**Computed volume per atom and maximum zone-centre phonon frequency without LO shift of selected crystals that contain silicon**

For 15 crystals that contain silicon, volume per atom and maximum zone-centre phonon frequency without LO shift were computed at the SevenNet-l3i5 level using SevenNet and are summarized in the table. Unlike the other columns, the mean atomic mass follows from the chemical formula rather than from calculation.

```
crystal       structure  mean atomic mass (u)  volume per atom (Å³)  max. phonon at Γ, no LO shift (cm⁻¹)
WSi3O8             Immm                  33.0                 9.187                                   942
Fe3Si        Cu3Au type                  48.9                11.147                                   330
Si3Ge2SnN8           C2                  32.9                11.324                                   924
ZrSi5N8              Pm                  24.6                11.777                                  1049
InNi4Si           P-6m2                  62.9                12.312                                   308
In2CdSiO6         P-6m2                  46.6                13.169                                  1014
NbWSiC              R3m                  79.2                13.641                                   573
TiSi2SnC2          P3m1                  41.1                15.327                                   876
BaGa2Si2O8          P-3                  35.5                15.721                                  1103
SnSiO4               P2                  35.1                15.866                                  1024
Hf2Nb2Si3Ge          Pm                  87.5                16.591                                   418
TaSi          rock salt                 104.5                16.991                                   382
Si2GeSnSe8         Imm2                  73.3                24.170                                   312
Si5Sn3               Pm                  62.1                25.857                                   424
SiPb3O            Pm-3m                 133.1                25.991                                    74
```

The volume per atom of SiPb3O, 25.991 Å³, is the maximum of the set. The minimum, 9.187 Å³, belongs to WSi3O8. In most cases the volume per atom is larger where the mean atomic mass is higher.

Compared with SnSiO4, InNi4Si has a higher mean atomic mass (62.9 u against 35.1 u), while its volume per atom is smaller (12.312 Å³ against 15.866 Å³). Another exception concerns Fe3Si and BaGa2Si2O8. Although Fe3Si has the higher mean atomic mass of the two (48.9 u against 35.5 u), the volume per atom of Fe3Si is smaller (11.147 Å³ against 15.721 Å³). Mean atomic mass is almost the same for InNi4Si and Si5Sn3 (62.9 u, 62.1 u), whereas their volume per atom values are 12.312 Å³ and 25.857 Å³.